Summary of longitudinal speed of sound, Poisson's ratio and formation energy across crystals that contain silicon

The table lists longitudinal speed of sound, Poisson's ratio and formation energy for 9 crystals that contain silicon, calculated with MACE-MPA-0 in MACE.

| crystal | structure | longitudinal speed of sound (km/s) | Poisson's ratio | formation energy (eV/atom) |
|---|---|---|---|---|
| Ti2PdPtSi2 | Pmn2_1 | 5.869 | 0.2973 | -0.94 |
| NbWSi3Ge | Cm | 6.895 | 0.2225 | -0.34 |
| NiPdSiGe | Pmc2_1 | 5.173 | 0.3079 | -0.43 |
| Fe8Si7Ge | R3 | 7.103 | 0.2201 | -0.45 |
| NiPt5SiGe3 | Amm2 | 4.210 | 0.3564 | -0.47 |
| Li4ZnAg2Si | R3m | 4.251 | 0.2784 | -0.24 |
| Hf4TiSiGeSnO16 | Pmmm | 6.677 | 0.2844 | -2.96 |
| Y2Si3N4O3 | P-42_1m | 8.305 | 0.2656 | -2.19 |
| CoNiMoSi6 | I4mm | 6.902 | 0.3338 | -0.27 |

Across these entries the formation energy and the longitudinal speed of sound vary without a clear pattern between them. The formation energy ranges from -2.96 eV/atom for Hf4TiSiGeSnO16 to -0.24 eV/atom for Li4ZnAg2Si. Some of these crystals exist only on paper, and the calculations do not tell which of them can be made.